## Ionisation energy, surface energy and electron affinity of films that contain cobalt

For 11 films that contain cobalt, we calculated the ionisation energy, surface energy and electron affinity. The calculations used PBEsol and were carried out in Quantum ESPRESSO.

| crystal | crystal structure | film | ionisation energy (eV) | surface energy (J/m²) | electron affinity (eV) |
|---|---|---|---|---|---|
| ScCoTe(110) | half-Heusler | 4.2 Å | 3.530 | 1.3 | 3.312 |
| Na3In2CoO6(010) | C2/m | 9.4 Å | 3.651 | 1.3 | 3.210 |
| Y2CoAgBi2(11-20) | R3m | 9.3 Å | 3.697 | 1.1 | 3.587 |
| NbCoPb(110) | half-Heusler | 10.6 Å | 4.336 | 2.0 | 4.315 |
| Li2FeCoO4(010) | C2/m | 5.6 Å | 4.660 | 1.6 | 4.555 |
| CoPtSeO(11-20) | R3m | 6.1 Å | 4.984 | 0.8 | 4.950 |
| YCoO3(11-20) | R-3c | 10.7 Å | 5.198 | 1.3 | 5.042 |
| MgCoF4(010) | Cmmm | 6.6 Å | 5.340 | 0.6 | 5.147 |
| CoSbO4(110) | Imma | 6.3 Å | 5.677 | 1.1 | 5.297 |
| NbCoO4(110) | C2/m | 7.2 Å | 5.816 | 1.0 | 5.524 |
| AlCoO3(11-20) | R-3 | 7.2 Å | 5.895 | 2.2 | 5.833 |

The ionisation energy spans a range from 3.530 eV for ScCoTe(110) to 5.895 eV for AlCoO3(11-20). As a rule, the electron affinity is larger where the ionisation energy is higher.

Na3In2CoO6(010) and ScCoTe(110) break the pattern. The ionisation energy of Na3In2CoO6(010), 3.651 eV, is higher than the 3.530 eV of ScCoTe(110). Even so, its electron affinity is smaller: 3.210 eV against 3.312 eV. The 7 crystals that contain oxygen have a mean ionisation energy of 5.126 eV. The others average 4.226 eV.